# Sheets that contain tungsten and their calculated band gap, electron affinity and ionisation energy

The band gap, electron affinity and ionisation energy of the 6 sheets that contain tungsten in the following table are calculated values, obtained with LDA as implemented in Quantum ESPRESSO. The geometries were taken from an earlier relaxation with PBE+D3(BJ).

| crystal | form | band gap (eV) | electron affinity (eV) | ionisation energy (eV) |
|---|---|---|---|---|
| WSe2 | single layer | 1.62 | 3.724 | 5.342 |
| WMoO4 | single layer | 1.15 | 5.767 | 6.913 |
| WMoSe4 | single layer | 1.51 | 3.945 | 5.452 |
| WMoS4 | 4 layers | 0.91 | 4.525 | 5.438 |
| WS2 | turned 180°, S over a hollow | 1.38 | 4.143 | 5.519 |
| W2Se3S | 2 layers | 1.28 | 4.223 | 5.503 |

The band gap is largest for WSe2, at 1.62 eV, and smallest for WMoS4, at 0.91 eV. The band gap and the electron affinity tend to move in opposite directions: where the band gap is larger, the electron affinity is mostly smaller. The tendency does not hold for every pair. WMoO4 has the larger band gap (1.15 eV against 0.91 eV for WMoS4), yet its electron affinity of 5.767 eV is larger than that of WMoS4, at 4.525 eV. The 3 crystals that contain selenium have a mean band gap of 1.47 eV, while the remaining ones average 1.15 eV.